### Calculated values of ionisation energy and electron affinity for a set of sheets that contain germanium

The table below lists the ionisation energy and electron affinity of 8 sheets that contain germanium, all calculated with PBE in GPAW 26.7.0. The geometries going into these calculations come from a prior relaxation with rev-vdW-DF2.

| crystal | form | ionisation energy (eV) | electron affinity (eV) |
|---|---|---|---|
| GePbS3 | single layer | 5.66 | 3.43 |
| Ge2NCl | single layer | 5.29 | 4.30 |
| GeBi2Te4 | parallel, Te over Bi | 4.71 | 3.91 |
| Ge2SeS | 3 layers | 4.68 | 3.57 |
| GeI2 | single layer | 5.86 | 3.70 |
| GeSe | 3 layers | 4.52 | 3.61 |
| GeS | 3 layers | 4.91 | 3.51 |
| Ge2PBr | single layer | 5.47 | 4.27 |

The highest ionisation energy in this set belongs to GeI2 (5.86 eV). The lowest belongs to GeSe (4.52 eV). For these crystals, electron affinity and ionisation energy vary largely independently of each other.